**Table of effective hole mass and minimum direct gap for crystals of three elements**

Each row of the table corresponds to one of 8 crystals of three elements and gives its effective hole mass and minimum direct gap. The values were calculated with PBE+D3 using CP2K 2026.2. Structural relaxation was done in a separate, earlier step with PBE+D3(BJ), and the values here were computed on the resulting structures.

\begin{tabular}{lrrr}
\hline
crystal & structure & hole mass (mₑ) & minimum direct gap (eV) \\
\hline
In2SeS & R3m & 0.17 & 0.463 \\
Al3Ga5Se8 & P3m1 & 0.30 & 1.189 \\
Al2SeS & P-6m2 & 0.50 & 2.340 \\
CdSn3O4 & P4mm & 0.94 & 1.228 \\
GaAgBr4 & C2/m & 1.06 & 1.217 \\
As4P3Cl3 & Pc & 1.26 & 0.713 \\
Rb5PBr2 & P4/mmm & 1.93 & 0.642 \\
Rb5PCl2 & P4/mmm & 1.94 & 0.539 \\
\hline
\end{tabular}

There is no evident connection between the minimum direct gap and the effective hole mass of the crystals listed here. The 3 crystals that contain phosphorus have a mean effective hole mass of 1.71 mₑ, compared with 0.59 mₑ for the rest. The effective hole mass is largest for Rb5PCl2, with 1.94 mₑ, and smallest for In2SeS, with 0.17 mₑ.